For 6 point defects in crystals that contain aluminium, we calculated the gap between filled and empty levels and maximum atomic spin moment with mBJ, using VASP 6.6.1. The results are collected in the table. The structures used here come from an earlier relaxation with PBEsol, not with the method of the present calculations.

```
crystal,crystal structure,defect,gap between filled and empty levels (eV),max. spin moment of an atom (μB)
ScAlBi2O6,R-3,"Pb-doped, cell of 40 atoms",0.7,0.211
AlGaO3,R3c,"Ge-doped, cell of 40 atoms",0.7,0.392
Al2CoO4,spinel,"Mn-doped, cell of 28 atoms",4.1,4.462
AlGa2N3,Immm,"Ti-doped, cell of 30 atoms",1.0,0.841
Sc3Al2N5,C2/m,"far pair of C dopants, cell of 30 atoms",0.2,0.391
AlN,wurtzite,"Sn-doped, cell of 48 atoms",0.3,0.175
```

The gap between filled and empty levels and the maximum atomic spin moment tend to move together in this table, although not every pair of crystals follows the pattern. One exception is Pb-doped ScAlBi2O6, whose gap between filled and empty levels of 0.7 eV is larger than the 0.2 eV of Sc3Al2N5 (far pair of C dopants), whilst its maximum atomic spin moment, 0.211 μB, is smaller than 0.391 μB. The gap between filled and empty levels ranges from 0.2 eV for Sc3Al2N5 (far pair of C dopants) to 4.1 eV for Mn-doped Al2CoO4. Averaged over the 3 crystals that contain oxygen, the gap between filled and empty levels comes to 1.8 eV. The other crystals average 0.5 eV.